## Table of Debye temperature, elastic constant C44 and bulk modulus for crystals that contain nitrogen

The table lists Debye temperature, elastic constant C44 and bulk modulus for 11 crystals that contain nitrogen, calculated with PET-MAD-S 1.6 in UPET 0.3.1.

| crystal | structure | elastic Debye temperature (K) | C44 (GPa) | bulk modulus (GPa) |
|---|---|---|---|---|
| ScN | zinc blende | 510.96 | 74 | 135.6 |
| Zr4AlSiN2 | P-6m2 | 520.93 | 121 | 140.6 |
| CsWN2F | P4/mmm | 495.47 | 92 | 142.6 |
| Ge2SnN4 | I-42d | 527.88 | 129 | 170.2 |
| ZrZnN2 | P3m1 | 547.04 | 54 | 195.9 |
| ZrNF | half-Heusler | 470.94 | 26 | 215.5 |
| Nb4Ru2CN | P-3m1 | 366.12 | 25 | 231.2 |
| Hf4NbN5 | I4/mmm | 425.32 | 55 | 231.5 |
| Ti4MoC2N3 | R3m | 757.14 | 163 | 257.9 |
| TiSiN2 | R-3m | 1044.16 | 214 | 258.0 |
| Ti2MoCN2 | I4/mmm | 660.75 | 65 | 273.4 |

Crystals with a higher Debye temperature tend to have a higher elastic constant C44. The tendency does not hold in every case. Compare ZrZnN2 and CsWN2F: the former has the higher Debye temperature (547.04 K against 495.47 K), but its elastic constant C44 is lower (54 GPa against 92 GPa).